## Minimum optical phonon frequency, lattice parameter a and density, computed for crystals of space group P-4m2

Here are 6 crystals of space group P-4m2, and for each one we've got the minimum optical phonon frequency, lattice parameter a and density, computed with HSE06 using VASP.

| crystal | min. optical phonon at Γ (cm⁻¹) | a (Å) | density (g/cm³) |
|---|---|---|---|
| B2PN | 433 | 2.88 | 3.222 |
| B2AsP | 263 | 3.28 | 4.230 |
| B2SbP | 219 | 3.43 | 5.001 |
| MgZnS2 | 105 | 3.91 | 3.002 |
| Be4Te3Se | 80 | 3.90 | 4.938 |
| AlAgTe2 | 46 | 4.32 | 5.262 |

The range of minimum optical phonon frequency runs from 46 cm⁻¹ for AlAgTe2 up to 433 cm⁻¹ for B2PN. Lattice parameter a and minimum optical phonon frequency mostly pull in opposite directions in this table.

It doesn't hold for MgZnS2 compared with Be4Te3Se. Its lattice parameter a is larger (3.91 Å against 3.90 Å), yet its minimum optical phonon frequency, at 105 cm⁻¹, is higher than that of Be4Te3Se, at 80 cm⁻¹. If you split off the 3 crystals that contain boron, their average minimum optical phonon frequency is 305 cm⁻¹, compared with 77 cm⁻¹ for the others.